### Band gaps of crystals that contain gallium

For 12 crystals that contain gallium, band gaps were computed. The method was mBJ, and the program was VASP. The table shows the results. The structures used here come from a relaxation with r2SCAN. That step came first. The mean atomic mass is not a calculated result. It follows from the formula.

\begin{tabular}{lrrr}
\hline
crystal & structure & mean atomic mass (u) & band gap (eV) \\
\hline
ScGa5N6 & R3 & 39.8 & 3.39 \\
GaO & I4/mmm & 42.9 & 3.23 \\
Y2GaTlO6 & R3 & 54.8 & 2.84 \\
AlGa6InN8 & Cm & 42.0 & 2.58 \\
ScGaIn2N4 & Cm & 50.0 & 2.11 \\
Ga4As3P & I-42m & 66.8 & 1.87 \\
AlGaCu2Se2S2 & C2 & 55.7 & 1.66 \\
AlGa5As6 & Cm & 68.8 & 1.55 \\
GaCuO2 & R-3m & 41.3 & 1.38 \\
AlGa3Sb2As2 & Amm2 & 78.7 & 0.81 \\
GaIn2As3 & Imm2 & 87.4 & 0.73 \\
GaInTe2 & I222 & 109.9 & 0.36 \\
\hline
\end{tabular}

ScGa5N6 has the largest band gap in the table, 3.39 eV. The smallest band gap belongs to GaInTe2, with 0.36 eV. Crystals with a larger band gap mostly have a lower mean atomic mass. Y2GaTlO6 does not follow this. Its band gap is larger than that of GaCuO2, 2.84 eV against 1.38 eV. Yet its mean atomic mass is higher: 54.8 u against 41.3 u. 3 crystals contain nitrogen. Their mean band gap is 2.69 eV. For the others it is 1.60 eV.